Reading a table of crystals that contain platinum: maximum atomic spin moment, degree of spin polarisation near the Fermi level and Fermi velocity

The maximum atomic spin moment, degree of spin polarisation near the Fermi level and Fermi velocity of 10 crystals that contain platinum appear in the table that follows. They come from calculations with LAK, carried out in VASP.

```
crystal     structure  max. spin moment of an atom (μB)  degree of spin polarisation (%)  mean Fermi velocity (×10⁵ m/s)
Ni3Pt            P2/m                              0.95                            64.88                             3.8
Ni3Pt      Cu3Au type                              1.00                            76.06                             2.8
NbCo2Pt       Heusler                              2.04                             3.02                             3.9
CoNi2Pt          C2/m                              2.12                            65.00                             3.5
AlCoPt   half-Heusler                              2.23                            72.14                             2.5
Fe2PtSn         F-43m                              3.23                            28.07                             5.9
FeNi2Pt          C2/m                              3.32                            71.10                             2.8
FePt3      Cu3Au type                              3.61                            35.45                             5.3
MnNi2Pt          C2/m                              3.90                            58.33                             3.7
Mn3Pt      Cu3Au type                              4.05                            68.25                             3.3
```

The Fermi velocity and the degree of spin polarisation near the Fermi level broadly move in opposite directions: the crystals with a higher Fermi velocity are, for the most part, those with a lower degree of spin polarisation near the Fermi level. Compare Ni3Pt (P2/m) with MnNi2Pt. The Fermi velocity of Ni3Pt (P2/m) is higher (3.8 ×10⁵ m/s against 3.7 ×10⁵ m/s), while its degree of spin polarisation near the Fermi level is higher (64.88 % against 58.33 %).